The following data cover 9 crystals of space group I-4m2. Their c-axis product of resistivity and mean free path, net spin moment per atom and Drude plasma energy were calculated with PBEsol, using VASP 6.6.1.

```json
[
  {"crystal": "FeCoNi2", "c-axis product of resistivity and mean free path (×10⁻¹⁶ Ω m²)": 6.49, "net moment per atom (μB)": 1.3, "Drude plasma energy (eV)": 5.76},
  {"crystal": "CoNi2Cu", "c-axis product of resistivity and mean free path (×10⁻¹⁶ Ω m²)": 9.56, "net moment per atom (μB)": 0.7, "Drude plasma energy (eV)": 5.84},
  {"crystal": "AlCoNiCu", "c-axis product of resistivity and mean free path (×10⁻¹⁶ Ω m²)": 8.35, "net moment per atom (μB)": 0.2, "Drude plasma energy (eV)": 4.23},
  {"crystal": "Fe2CoNi", "c-axis product of resistivity and mean free path (×10⁻¹⁶ Ω m²)": 7.99, "net moment per atom (μB)": 1.8, "Drude plasma energy (eV)": 5.57},
  {"crystal": "Ni2AuPd", "c-axis product of resistivity and mean free path (×10⁻¹⁶ Ω m²)": 6.94, "net moment per atom (μB)": 0.3, "Drude plasma energy (eV)": 5.39},
  {"crystal": "FeCoPt2", "c-axis product of resistivity and mean free path (×10⁻¹⁶ Ω m²)": 7.90, "net moment per atom (μB)": 1.3, "Drude plasma energy (eV)": 5.00},
  {"crystal": "Cu2AgRu", "c-axis product of resistivity and mean free path (×10⁻¹⁶ Ω m²)": 13.21, "net moment per atom (μB)": 0.2, "Drude plasma energy (eV)": 2.87},
  {"crystal": "AlCoNiRu", "c-axis product of resistivity and mean free path (×10⁻¹⁶ Ω m²)": 9.68, "net moment per atom (μB)": 0.6, "Drude plasma energy (eV)": 4.44},
  {"crystal": "Ni2PdPt", "c-axis product of resistivity and mean free path (×10⁻¹⁶ Ω m²)": 7.47, "net moment per atom (μB)": 0.5, "Drude plasma energy (eV)": 5.50}
]
```

Averaged over the 3 crystals that contain iron, the net spin moment per atom is 1.5 μB. For the others the mean is 0.4 μB. On the whole, a larger net spin moment per atom goes with a higher Drude plasma energy. Compare Fe2CoNi with CoNi2Cu: the net spin moment per atom is 1.8 μB for Fe2CoNi and 0.7 μB for CoNi2Cu, so larger for Fe2CoNi, whereas the Drude plasma energy of Fe2CoNi, 5.57 eV, is lower than that of CoNi2Cu, 5.84 eV. Another exception is found for FeCoPt2 and Ni2PdPt. Of the two, FeCoPt2 has the larger net spin moment per atom, at 1.3 μB against 0.5 μB, but its Drude plasma energy (5.00 eV) is lower than that of Ni2PdPt (5.50 eV).